## Calculated shear modulus, mean nearest-neighbour distance and bulk modulus of crystals that contain nickel

Below are 13 crystals that contain nickel with their shear modulus, mean nearest-neighbour distance and bulk modulus, each calculated in UPET 0.3.1 using PET-OMat-S+D3(BJ).

```
crystal	shear modulus (GPa)	mean nearest-neighbour distance (Å)	bulk modulus (GPa)
Ti2NiPtSi2 (Pmc2_1)	101.57	2.40	193
LuNiSb (half-Heusler)	71.32	2.68	104
NiO2 (Fd-3m)	58.08	1.87	94
Na4AlGaNi2F14 (C2/m)	37.45	1.97	68
NiICl (R3m)	22.95	2.53	46
Ti2InNi2P (R3m)	65.69	2.36	143
LuY2Ni3Sb3 (P3m1)	70.12	2.68	106
HfNiSi (half-Heusler)	97.57	2.47	166
Ti2AlNi2P (R3m)	85.81	2.36	149
LuNiBi (half-Heusler)	61.52	2.73	91
K4MgNi3F12 (Im-3m)	42.93	2.18	78
NiO2 (P-3m1)	53.59	1.87	72
Y2Ni2SiTe (R3m)	54.84	2.59	100
```

Of all entries, Ti2NiPtSi2 has the highest shear modulus, 101.57 GPa, and NiICl the lowest, 22.95 GPa. Crystals with a higher shear modulus tend to have a higher bulk modulus as well. Not every pair follows the rule. The shear modulus of LuNiSb is higher than that of Ti2InNi2P, 71.32 GPa against 65.69 GPa, yet its bulk modulus, 104 GPa, is lower than that of Ti2InNi2P, 143 GPa. The mean shear modulus is 84.66 GPa for the 3 crystals that contain silicon and 56.95 GPa for all others.